# Effective electron mass and minimum direct gap of crystals that contain selenium

Below are effective electron mass and minimum direct gap of 9 crystals that contain selenium. We calculated them with GPAW at the PW91 level. All calculations start from structures relaxed with r2SCAN.

| crystal | structure | electron mass (mₑ) | minimum direct gap (eV) |
|---|---|---|---|
| Mg4TeSeS2 | Cm | 0.24 | 2.0 |
| CaMg2CdSe4 | Cm | 0.19 | 2.0 |
| Zn2TeSe | P3m1 | 0.08 | 0.5 |
| Ge2Sn6Te2Se5S | Pm | 0.35 | 1.0 |
| Cd4TeSeS2 | Cm | 0.07 | 0.4 |
| Zn4TeSeS2 | Cm | 0.13 | 0.9 |
| Hg2PbTe2Se | Imm2 | 0.21 | 0.5 |
| Cd4Te3Se | P3m1 | 0.05 | 0.3 |
| Zn2SeS | P3m1 | 0.13 | 1.4 |

In this table, minimum direct gap and effective electron mass tend to rise together. The tendency does not hold for CaMg2CdSe4 compared with Ge2Sn6Te2Se5S. CaMg2CdSe4 has the larger minimum direct gap, 2.0 eV against 1.0 eV. Its effective electron mass of 0.19 mₑ is still smaller than the 0.35 mₑ of Ge2Sn6Te2Se5S. Likewise, Zn2SeS and Hg2PbTe2Se do not follow the tendency. The minimum direct gap is larger for Zn2SeS (1.4 eV) than for Hg2PbTe2Se (0.5 eV). The effective electron mass of Zn2SeS is nonetheless smaller (0.13 mₑ vs. 0.21 mₑ).